# Density of states near the Fermi level, change in volume per atom and substitution energy of nickel-doped crystals

The table below lists the density of states near the Fermi level, change in volume per atom and substitution energy of 9 nickel-doped crystals, as calculated with r2SCAN+rVV10 in the unnamed plane-wave code.

```
crystal	crystal structure	defect	DOS within 0.4 eV of the Fermi level (states/eV per atom)	change in volume (%)	substitution energy (eV)
YGa5Co	P4/mmm	Ni-doped, cell of 28 atoms	0.30	0.245	-0.2
CuRh2Si	Heusler	Ni-doped, cell of 32 atoms	0.44	-0.043	0.3
Rh	fcc	Ni-doped, cell of 27 atoms	1.38	-0.704	0.4
Pt2Si3	P6_3/mmc	Ni-doped, cell of 40 atoms	0.26	-1.180	0.4
AlPt3	I4/mcm	Ni-doped, cell of 32 atoms	0.52	-0.927	0.5
RhMo	R-3m	Ni-doped, −1% biaxial strain in the (0001) plane, cell of 32 atoms	0.92	-0.264	0.5
Ga3Pt2	P-3m1	Ni-doped, cell of 30 atoms	0.21	-1.391	0.7
InPd3	I4/mmm	Ni-doped, cell of 32 atoms	0.54	-0.768	0.7
TiN	rock salt	Ni-doped, cell of 32 atoms	0.40	-0.227	4.4
```

The change in volume per atom does not appear to follow the density of states near the Fermi level in any systematic way for the crystals listed here. Separating the 3 crystals that contain rhodium from the others gives mean density of states near the Fermi level values of 0.91 states/eV per atom and 0.37 states/eV per atom respectively.